For 12 crystals that contain aluminium we have calculated the minimum direct gaps with v2-sregTM, using VASP, and the results are collected in the following table. All crystal structures were first relaxed with a different method, namely r2SCAN, and then used in these calculations. The mean atomic mass in the table is not a result of the calculations. It follows directly from the formula.

<table>
<tr><th>crystal</th><th>structure</th><th>mean atomic mass (u)</th><th>minimum direct gap (eV)</th></tr>
<tr><td>AlGa3Sb4</td><td>P-43m</td><td>90.4</td><td>0.633</td></tr>
<tr><td>AlGaSbAs</td><td>Pmm2</td><td>73.3</td><td>0.585</td></tr>
<tr><td>Al3AuAs2Se2</td><td>P-4m2</td><td>73.2</td><td>0.921</td></tr>
<tr><td>Ga3AlAs4</td><td>P-43m</td><td>67.0</td><td>1.231</td></tr>
<tr><td>Al3CuAs2Se2</td><td>P-4m2</td><td>56.5</td><td>1.212</td></tr>
<tr><td>Al5SbAs4</td><td>Imm2</td><td>55.6</td><td>1.055</td></tr>
<tr><td>LiAl3As2Se2</td><td>P-4m2</td><td>49.5</td><td>2.035</td></tr>
<tr><td>AlGaIn2N4</td><td>P3m1</td><td>47.8</td><td>0.573</td></tr>
<tr><td>AlGa3P4</td><td>P-43m</td><td>45.0</td><td>1.718</td></tr>
<tr><td>Y2AlGaN4</td><td>P3m1</td><td>41.3</td><td>1.922</td></tr>
<tr><td>Sc2AlGaN4</td><td>P3m1</td><td>30.3</td><td>2.910</td></tr>
<tr><td>AlGaO3</td><td>R3c</td><td>28.9</td><td>4.387</td></tr>
</table>

Crystals with a larger minimum direct gap tend to have a lower mean atomic mass, though the rule is not without exceptions. One departure from the rule is found in Ga3AlAs4, whose minimum direct gap of 1.231 eV is larger than the 0.573 eV of AlGaIn2N4, while its mean atomic mass of 67.0 u is higher than the 47.8 u of AlGaIn2N4. Taking the 3 crystals that contain antimony on their own, we find a mean minimum direct gap of 0.758 eV. For the remaining crystals the mean is 1.879 eV. The largest minimum direct gap in the table belongs to AlGaO3 (4.387 eV), the smallest to AlGaIn2N4 (0.573 eV).